Calculated values of mean nearest-neighbour distance and surface energy for films that contain aluminium

Listed below are the mean nearest-neighbour distance and surface energy of 12 films that contain aluminium, as calculated with MEAM in LAMMPS 22 Jul 2025.

| crystal | crystal structure | film | mean nearest-neighbour distance (Å) | surface energy (J/m²) |
|---|---|---|---|---|
| AlFe3(110) | Fm-3m | 6.0 Å | 2.4702 | 2.10 |
| TiAl3(100) | I4/mmm | 11.5 Å | 2.8300 | 1.50 |
| AlCoNi(110) | half-Heusler | 5.8 Å | 2.3293 | 1.20 |
| MgAl2(11-20) | P-3m1 | 5.9 Å | 2.8286 | 0.76 |
| AlCo2Ni(100) | I4/mmm | 5.3 Å | 2.4764 | 2.21 |
| TiAl3Ni2(10-10) | P-3m1 | 7.2 Å | 2.4909 | 1.26 |
| Al7Co(110) | P2/m | 12.1 Å | 2.6065 | 0.81 |
| Al4Ni3(001) | C2/m | 12.4 Å | 2.4895 | 1.86 |
| Al2Ni(100) | Immm | 4.7 Å | 2.5671 | 1.55 |
| AlN(110) | rock salt | 17.2 Å | 2.0158 | 2.70 |
| MgAl4(10-11) | R-3m | 10.1 Å | 2.8151 | 0.79 |
| MgAl(10-10) | R-3m | 5.3 Å | 2.8977 | 0.75 |

- The highest surface energy in the table is found for AlN(110) (2.70 J/m²), and the lowest surface energy for MgAl(10-10) (0.75 J/m²).
- In most cases, the surface energy is lower where the mean nearest-neighbour distance is larger.
- The tendency does not hold for TiAl3(100) and Al7Co(110). With a mean nearest-neighbour distance of 2.8300 Å, TiAl3(100) exceeds Al7Co(110) (2.6065 Å), but its surface energy, 1.50 J/m², is higher than that of Al7Co(110), 0.81 J/m².
- The tendency is also broken by Al4Ni3(001) and AlCoNi(110). The mean nearest-neighbour distance of Al4Ni3(001) (2.4895 Å) is larger than that of AlCoNi(110) (2.3293 Å), but the surface energy of Al4Ni3(001) (1.86 J/m²) is higher than the 1.20 J/m² reported for AlCoNi(110).
- The surface energy of AlCo2Ni(100) is 2.21 J/m², that of TiAl3Ni2(10-10) is 1.26 J/m², although their mean nearest-neighbour distances are close, at 2.4764 Å and 2.4909 Å.
- The 3 crystals that contain magnesium have a mean surface energy of 0.77 J/m², compared with 1.69 J/m² for the remaining crystals.